Density of states near the Fermi level and mean nearest-neighbour distance for a set of crystals that contain aluminium

For 7 crystals that contain aluminium, the table gives the density of states near the Fermi level and mean nearest-neighbour distance as obtained from PBEsol calculations carried out with Quantum ESPRESSO 7.5.

```
crystal    structure  DOS within 0.2 eV of the Fermi level (states/eV per atom)  mean nearest-neighbour distance (Å)
AlGa3As3N         Pm                                                       0.04                               2.1906
Hf3Al2WC2       P3m1                                                       0.30                               2.3699
AlIr2Si2       P-3m1                                                       0.21                               2.4057
Li2AlRh        F-43m                                                       0.33                               2.5696
Al3Ag           R-3m                                                       0.35                               2.7952
Ti2Al3          R-3m                                                       1.02                               2.8156
La6AlSb       P4/mmm                                                       1.32                               3.4536
```

If the crystals are compared in pairs, the one with the higher density of states near the Fermi level mostly has the larger mean nearest-neighbour distance too. Hf3Al2WC2 and AlIr2Si2 go against this trend. Hf3Al2WC2 has the higher density of states near the Fermi level of the two (0.30 states/eV per atom against 0.21 states/eV per atom), yet its mean nearest-neighbour distance, 2.3699 Å, is smaller than that of AlIr2Si2, 2.4057 Å. The density of states near the Fermi level ranges from 0.04 states/eV per atom for AlGa3As3N to 1.32 states/eV per atom for La6AlSb.